Crystals that contain oxygen: calculated minimum direct gaps

The table lists the minimum direct gaps of 6 crystals that contain oxygen, calculated with revM11 in VASP. Before these calculations, all structures had been relaxed with r2SCAN. The mean atomic mass requires no calculation beyond the formula itself.

```
crystal            minimum direct gap (eV)  mean atomic mass (u)
Ba2TaBiO6 (R-3)                        8.8                  76.1
SnO2 (Pa-3)                            8.3                  50.2
GeO2 (Pa-3)                            8.8                  34.9
Ba2TaAsO6 (Fm-3m)                      8.6                  62.7
PbO2 (Pa-3)                            4.1                  79.7
SiO2 (Pa-3)                           12.9                  20.0
```

The largest minimum direct gap in the table belongs to SiO2 (12.9 eV), the smallest to PbO2 (4.1 eV). Where the mean atomic mass is higher, the minimum direct gap is usually smaller. Against this tendency, Ba2TaBiO6 combines a higher mean atomic mass than SnO2 (76.1 u against 50.2 u) with a minimum direct gap that is larger (8.8 eV against 8.3 eV). The series SiO2 12.9 eV, GeO2 8.8 eV, SnO2 8.3 eV, PbO2 4.1 eV changes only one element, down its group, and the minimum direct gap decreases each time.